Below are the density and mean nearest-neighbour distance of 8 crystals of space group Imm2. None of these numbers are measured. They come from rev-vdW-DF2 calculations done in VASP. The mean atomic mass column comes from the chemical formula alone, not from the calculations.

| crystal | density (g/cm³) | mean nearest-neighbour distance (Å) | mean atomic mass (u) |
|---|---|---|---|
| AlGa2N3 | 5.139 | 1.92 | 34.74 |
| SnC | 6.075 | 2.02 | 65.36 |
| AlB7N8 | 2.303 | 1.48 | 13.42 |
| WMoSn2Se8 | 6.902 | 2.65 | 95.75 |
| Zr3WTe8 | 7.050 | 2.85 | 123.19 |
| InB7N8 | 3.071 | 1.50 | 18.91 |
| GaB7N8 | 2.736 | 1.48 | 16.09 |
| AlGaB2P4 | 2.501 | 2.10 | 30.28 |

In most cases, a crystal whose mean atomic mass is higher also has a mean nearest-neighbour distance that is larger. AlGa2N3 and AlGaB2P4 are a case where the trend breaks. Although AlGa2N3 has the higher mean atomic mass, at 34.74 u versus 30.28 u, its mean nearest-neighbour distance is smaller, at 1.92 Å versus 2.10 Å.